I've put the band gap, ionisation energy, surface energy and electron affinity of 9 films that contain scandium into the table below. The figures come from LDA calculations run in VASP 6.6.1.

| crystal | crystal structure | film | band gap (eV) | ionisation energy (eV) | surface energy (J/m²) | electron affinity (eV) |
|---|---|---|---|---|---|---|
| YSc2AlN4(11-20) | R3m | 6.3 Å | 1.133 | 3.7 | 2.4 | 2.59 |
| ScAlN2(110) | P4/mmm | 8.5 Å | 1.180 | 3.8 | 1.3 | 2.66 |
| ScGaN2(11-20) | R-3m | 7.7 Å | 0.749 | 4.2 | 2.6 | 3.46 |
| ScAlCu2O4(11-20) | P-3m1 | 6.0 Å | 1.832 | 4.7 | 1.2 | 2.86 |
| ScInCu2O4(11-20) | P-3m1 | 6.4 Å | 0.662 | 4.8 | 1.1 | 4.18 |
| ScInO3(0001) | R-3 | 4.7 Å | 2.139 | 5.7 | 1.5 | 3.52 |
| ScAlO3(11-20) | R-3 | 7.5 Å | 3.445 | 6.6 | 1.8 | 3.16 |
| Sc2Si2O7(110) | C2/m | 10.1 Å | 4.255 | 7.5 | 1.2 | 3.28 |
| Cs2NaScF6(110) | Fm-3m | 6.1 Å | 5.958 | 7.9 | 0.5 | 1.98 |

In most cases a larger band gap goes with a higher ionisation energy, although there are exceptions. ScAlN2(110) has a larger band gap than ScInCu2O4(11-20) (1.180 eV against 0.662 eV), but its ionisation energy, 3.8 eV, is lower than that of ScInCu2O4(11-20), 4.8 eV. The 3 crystals that contain nitrogen have a mean band gap of 1.021 eV, compared with 3.048 eV for the rest. The band gap is largest for Cs2NaScF6(110), at 5.958 eV, and smallest for ScInCu2O4(11-20), at 0.662 eV.